For 13 crystals that contain oxygen, the band gap, volume per atom and density were calculated with PBEsol, using VASP. The table collects the results. The column of mean atomic masses is derived from the formulas rather than computed.

| crystal | structure | band gap (eV) | mean atomic mass (u) | volume per atom (Å³) | density (g/cm³) |
|---|---|---|---|---|---|
| CsNaI2O8 | R-3m | 2.321 | 44.81 | 18.37 | 4.05 |
| TaSbP2O10 | P4mm | 0.000 | 37.47 | 15.16 | 4.10 |
| ScFeO3 | P4mm | 0.000 | 29.76 | 11.97 | 4.13 |
| VIn2PO8 | Amm2 | 2.791 | 36.63 | 12.87 | 4.72 |
| Si3SnO8 | Imm2 | 3.290 | 27.58 | 8.94 | 5.12 |
| SrTiO3 | R3c | 2.047 | 36.70 | 11.83 | 5.15 |
| Li2TiPbO4 | I-4m2 | 0.271 | 41.62 | 12.27 | 5.63 |
| WTeO6 | Cmmm | 1.061 | 50.93 | 14.77 | 5.73 |
| MgIn2O4 | I4/mmm | 0.000 | 45.42 | 11.53 | 6.54 |
| Zr2GePbO6 | P4/mmm | 1.771 | 55.83 | 13.95 | 6.64 |
| BaSc2HfO6 | Pmc2_1 | 3.479 | 50.17 | 12.48 | 6.67 |
| BaHfNiO4 | I4mm | 0.000 | 62.64 | 12.90 | 8.06 |
| TiAu2CO | Amm2 | 0.000 | 93.96 | 14.99 | 10.41 |

The density ranges from 4.05 g/cm³ for CsNaI2O8 to 10.41 g/cm³ for TiAu2CO. There is a tendency for the mean atomic mass to be higher in crystals whose density is higher. Compare Si3SnO8 with CsNaI2O8: a higher density for Si3SnO8 (5.12 g/cm³ against 4.05 g/cm³) comes with a lower mean atomic mass (27.58 u against 44.81 u). Although CsNaI2O8 has the heavier atoms, it is the less dense of the two. Its atoms take up more room, 18.37 Å³ against 8.94 Å³ for Si3SnO8, and that is the reason. Calculations of this kind do not show whether all of these crystals can be made. Some of them exist only on paper.